Listed below are 7 crystals of space group I4/mcm with their mean nearest-neighbour distance and density, each worked out in UPET with PET-OMat-S.

```
crystal  mean nearest-neighbour distance (Å)  density (g/cm³)
Zr2Ir                                 2.8169           10.125
Mo2Si                                 2.5286            8.352
Y5Pt2Bi                               3.0102            8.191
MnZnO3                                1.9530            5.584
NaInTe2                               3.0364            5.045
RbInTe2                               3.0893            4.855
KInTe2                                3.0787            4.660
```

The density ranges from 4.660 g/cm³ for KInTe2 up to 10.125 g/cm³ for Zr2Ir. If you sort the crystals by mean nearest-neighbour distance, the density generally falls as you go, if not at every single step. Zr2Ir goes against this: its mean nearest-neighbour distance is larger than that of MnZnO3 (2.8169 Å against 1.9530 Å), yet its density is higher (10.125 g/cm³ against 5.584 g/cm³). Swapping one element for the next heavier one in its group does not change the density consistently, as this series shows: NaInTe2 5.045 g/cm³, KInTe2 4.660 g/cm³, RbInTe2 4.855 g/cm³. Compare Y5Pt2Bi with NaInTe2: the mean nearest-neighbour distance is almost equal, 3.0102 Å against 3.0364 Å, while the density is 8.191 g/cm³ against 5.045 g/cm³.